Using revPBE in SIESTA 5.4.2, we obtained the electron affinity and band gap of 8 single layers that contain nitrogen. The table shows them.

| crystal | electron affinity (eV) | band gap (eV) |
|---|---|---|
| ZrNCl | 4.73 | 1.8 |
| Al3BN4 | 2.28 | 3.1 |
| ZrIN | 4.26 | 0.7 |
| ZrBrN | 4.53 | 1.6 |
| AlBN2 | 1.57 | 3.9 |
| BN | 1.31 | 4.5 |
| AlB3N4 | 1.23 | 4.4 |
| AlN | 2.23 | 3.1 |

The band gap largely runs against the electron affinity. Crystals with a larger electron affinity mostly show a smaller band gap. ZrNCl and ZrIN go against this trend. The electron affinity of ZrNCl is larger (4.73 eV against 4.26 eV). Yet its band gap is larger: 1.8 eV against 0.7 eV. The largest electron affinity in the table belongs to ZrNCl (4.73 eV). The smallest electron affinity belongs to AlB3N4 (1.23 eV).